### Table of density, Young's modulus, mean nearest-neighbour distance and bulk modulus for crystals that contain selenium

The table lists the density, Young's modulus, mean nearest-neighbour distance and bulk modulus of 14 crystals that contain selenium, calculated with PET-MAD-S 1.6 in UPET.

```
crystal              density (g/cm³)  Young's modulus (GPa)  mean nearest-neighbour distance (Å)  bulk modulus (GPa)
GeSe (rock salt)                 5.6                  91.88                                 2.82               57.94
Li3TlTeSe2 (P4/mmm)              4.5                  45.16                                 2.82               33.33
In2Ag2Te3Se (Pm)                 5.8                  31.00                                 2.70               40.52
ZrSnSe2S2 (Cm)                   4.7                  58.14                                 2.61               39.60
ZnCd2HgSe4 (Pc)                  6.1                  45.97                                 2.55               50.06
MgZn4Cd3Se8 (P3m1)               5.1                  54.90                                 2.50               52.92
WMoSe6 (P4/mmm)                  5.3                  67.70                                 2.44               76.09
Ag6AsPSe8 (Pm)                   5.8                  33.46                                 2.41               39.58
Mg3Zn6Cd3Se4S8 (Cm)              4.2                  59.98                                 2.40               60.85
In2Cu2Se3S (C2)                  5.5                  58.52                                 2.39               60.51
Mg2Zn3SeS4 (R3m)                 3.5                  69.01                                 2.37               64.61
Zn7Se3S4 (R3m)                   4.7                  83.83                                 2.36               68.42
Cu5SeS4 (R3m)                    4.9                  58.83                                 2.24               90.05
Li6SeC (P-6m2)                   2.1                  46.99                                 2.17               35.38
```

On the whole, the bulk modulus tends to be higher where the Young's modulus is higher. GeSe and Cu5SeS4 run against this trend. The Young's modulus of GeSe is higher (91.88 GPa versus 58.83 GPa), while its bulk modulus is lower (57.94 GPa versus 90.05 GPa). The same departure is seen for Li6SeC relative to In2Ag2Te3Se, where Li6SeC has the higher Young's modulus (46.99 GPa against 31.00 GPa) and yet a bulk modulus that is lower (35.38 GPa versus 40.52 GPa). Mg3Zn6Cd3Se4S8 and Cu5SeS4 have almost the same Young's modulus (59.98 GPa and 58.83 GPa) but clearly different values of bulk modulus (60.85 GPa and 90.05 GPa). In terms of Young's modulus, GeSe comes top with 91.88 GPa and In2Ag2Te3Se bottom with 31.00 GPa.